## Table of band gaps for crystals that contain bismuth

The table lists the band gaps of 11 crystals that contain bismuth, calculated with PBE in SIESTA. All calculations use structures relaxed earlier with LDA. The mean atomic mass column follows directly from each formula.

```json
[
  {"crystal": "LuTi2BiO6 (P4/mmm)", "band gap (eV)": 0.000, "mean atomic mass (u)": 57.57},
  {"crystal": "Ba6Na2TaBiO12 (R-3)", "band gap (eV)": 2.260, "mean atomic mass (u)": 65.99},
  {"crystal": "La2RuBiO6 (Fm-3m)", "band gap (eV)": 0.000, "mean atomic mass (u)": 68.39},
  {"crystal": "Ga2In2Bi3F3 (R3)", "band gap (eV)": 0.000, "mean atomic mass (u)": 105.30},
  {"crystal": "NiBiO3 (Pnma)", "band gap (eV)": 0.000, "mean atomic mass (u)": 63.13},
  {"crystal": "K5AuBiP (P6_3mc)", "band gap (eV)": 0.583, "mean atomic mass (u)": 79.05},
  {"crystal": "Ba6Na2BiSbO12 (R-3)", "band gap (eV)": 2.239, "mean atomic mass (u)": 63.30},
  {"crystal": "Ba6Na2BiAsO12 (R-3)", "band gap (eV)": 2.046, "mean atomic mass (u)": 61.17},
  {"crystal": "Ba3NaBiO6 (R-3c)", "band gap (eV)": 2.102, "mean atomic mass (u)": 67.27},
  {"crystal": "In4Bi3P (Amm2)", "band gap (eV)": 0.000, "mean atomic mass (u)": 139.65},
  {"crystal": "K3Bi (P6_3/mmc)", "band gap (eV)": 0.224, "mean atomic mass (u)": 81.57}
]
```

NiBiO3 (mean atomic mass 63.13 u) and Ba6Na2BiSbO12 (mean atomic mass 63.30 u) are close in mean atomic mass but differ clearly in band gap, 0.000 eV against 2.239 eV. Sorting by mean atomic mass gives no recognisable order in band gap.